### Calculated linear thermal expansion coefficient at 300 K and bulk modulus for crystals of space group Fm-3m

We used VASP with PBEsol to calculate the linear thermal expansion coefficient at 300 K and bulk modulus of 12 crystals of space group Fm-3m. The table shows what came out.

| crystal | linear thermal expansion at 300 K (×10⁻⁶/K) | bulk modulus (GPa) |
|---|---|---|
| Cs2AgSbCl6 | 27.9 | 30.9 |
| Cs2NaInF6 | 30.5 | 38.8 |
| Sr6SnPbO2 | 15.7 | 47.6 |
| LaYSn6 | 17.9 | 64.2 |
| La6AlInN2 | 7.8 | 71.8 |
| Mg2RuH6 | 20.9 | 81.6 |
| KW3 | 11.0 | 173.9 |
| Cu6AuPd | 13.0 | 174.2 |
| VCr3 | 6.2 | 262.9 |
| Cr3W | 5.9 | 288.3 |
| CrW3 | 5.0 | 309.1 |
| TaNbIr6 | 5.8 | 354.2 |

- In general, the bulk modulus goes down as the linear thermal expansion coefficient at 300 K goes up, although not in every case.
- Mg2RuH6 and Sr6SnPbO2 depart from this pattern. The linear thermal expansion coefficient at 300 K is larger for Mg2RuH6 (20.9 ×10⁻⁶/K) than for Sr6SnPbO2 (15.7 ×10⁻⁶/K), yet the bulk modulus of Mg2RuH6, at 81.6 GPa, is higher than the 47.6 GPa found for Sr6SnPbO2.
- We split the table into the 3 crystals that contain chromium and the others. The mean linear thermal expansion coefficient at 300 K is 5.7 ×10⁻⁶/K for the first group and 16.7 ×10⁻⁶/K for the second.